For 6 crystals of space group P31m, formation energy, lattice parameter c and effective electron mass were calculated with VASP at the SCAN level, and the results are collected below. As for the mean atomic mass, it is given by the formula rather than computed.

| crystal | formation energy (eV/atom) | mean atomic mass (u) | c (Å) | electron mass (mₑ) |
|---|---|---|---|---|
| Al6Sb3As2P | -0.362 | 59.00 | 6.8546 | 0.15 |
| YIn5N6 | -0.376 | 62.25 | 5.7287 | 0.11 |
| ScIn5N6 | -0.398 | 58.59 | 5.6711 | 0.14 |
| AlIn5N6 | -0.346 | 57.09 | 5.5832 | 0.08 |
| In5BN6 | -0.135 | 55.75 | 5.4320 | 0.06 |
| Mg3SiSn2N6 | -0.660 | 35.21 | 5.3937 | 0.14 |

Crystals with a larger lattice parameter c mostly have a higher mean atomic mass as well, though not in every case. The trend does not hold for Al6Sb3As2P and YIn5N6. Although Al6Sb3As2P has the larger lattice parameter c (6.8546 Å against 5.7287 Å), its mean atomic mass is lower: 59.00 u against 62.25 u. Close in lattice parameter c, at 5.4320 Å and 5.3937 Å, In5BN6 and Mg3SiSn2N6 still lie well apart in mean atomic mass, with 55.75 u and 35.21 u. Ranked by lattice parameter c, Al6Sb3As2P stands at the top with 6.8546 Å and Mg3SiSn2N6 at the bottom with 5.3937 Å.